**Crystals of two elements: density and volume per atom**

Given below are density and volume per atom of 10 crystals of two elements, as calculated with PET-MAD-S 1.6 using UPET. The mean atomic mass column is fixed by composition and is not a result of the calculations.

| crystal | structure | mean atomic mass (u) | density (g/cm³) | volume per atom (Å³) |
|---|---|---|---|---|
| BaPb3 | R-3m | 189.7 | 9.18 | 34.316 |
| NbGa2 | P6_222 | 77.5 | 7.79 | 16.501 |
| LiPb | Pmmn | 107.1 | 7.56 | 23.531 |
| GaSb11 | Cm | 117.4 | 6.47 | 30.154 |
| Sb2O3 | Pccn | 58.3 | 5.81 | 16.662 |
| Al2Cu | Cmmm | 39.2 | 4.61 | 14.104 |
| NaAs | P4/mmm | 49.0 | 4.06 | 20.012 |
| Ca2Ge | antifluorite | 50.9 | 2.74 | 30.881 |
| CdF2 | P6_222 | 50.1 | 2.65 | 31.431 |
| KCl | CsCl type | 37.3 | 2.31 | 26.771 |

A tendency is seen: as the mean atomic mass rises, the density mostly rises with it. Compare GaSb11 (mean atomic mass 117.4 u, density 6.47 g/cm³) with NbGa2 (mean atomic mass 77.5 u, density 7.79 g/cm³). GaSb11 has the higher mean atomic mass, yet the lower density. The lower density of GaSb11 despite its heavier atoms is due to the volume per atom, 30.154 Å³ against 16.501 Å³ for NbGa2. Since density is mean atomic mass over volume per atom, the extra volume accounts for the difference. At 9.18 g/cm³, the density of BaPb3 is the highest in the table. The lowest is that of KCl, at 2.31 g/cm³.